For 16 crystals of four elements, the densities of states near the Fermi level were calculated with r2SCAN using VASP 6.6.1, and the results are gathered in the following table. The column of mean atomic masses stands apart from the rest, as these values follow from the formula rather than from the calculations.

```
crystal,structure,mean atomic mass (u),DOS within 0.2 eV of the Fermi level (states/eV per atom)
KScNb2O6,I-42m,36.6,0.597
LaNi2PbS6,Fm-3m,65.6,0.581
Ca3Hf3Si2C2,P-4m2,73.6,0.465
Au4PIO4,C2/m,101.0,0.464
Ti2NbSi2Ge,P2/m,52.9,0.458
Mn2AlCo4Ge,P4/mmm,55.7,0.437
TiNbCN,C2/m,41.7,0.353
ZnCuSi2O6,R3,28.1,0.351
NiPd2IrGe2,P-4m2,101.5,0.336
AgAuPd4Sn4,Pm,120.5,0.328
Ti2CoNi2Si4,P3m1,42.7,0.283
CoPt3Si3Ge,Pm,100.1,0.272
La2ZnAgSb4,P-4m2,117.3,0.181
CeCdCuO4,I4mm,54.3,0.120
NbWCN,Pmm2,75.7,0.103
Ga2CdSnO6,P-6m2,46.7,0.093
```

The mean atomic mass offers little guidance as to the density of states near the Fermi level here, since the two show no clear connection across the table. The highest density of states near the Fermi level in the table is found for KScNb2O6, namely 0.597 states/eV per atom, and the lowest for Ga2CdSnO6, namely 0.093 states/eV per atom.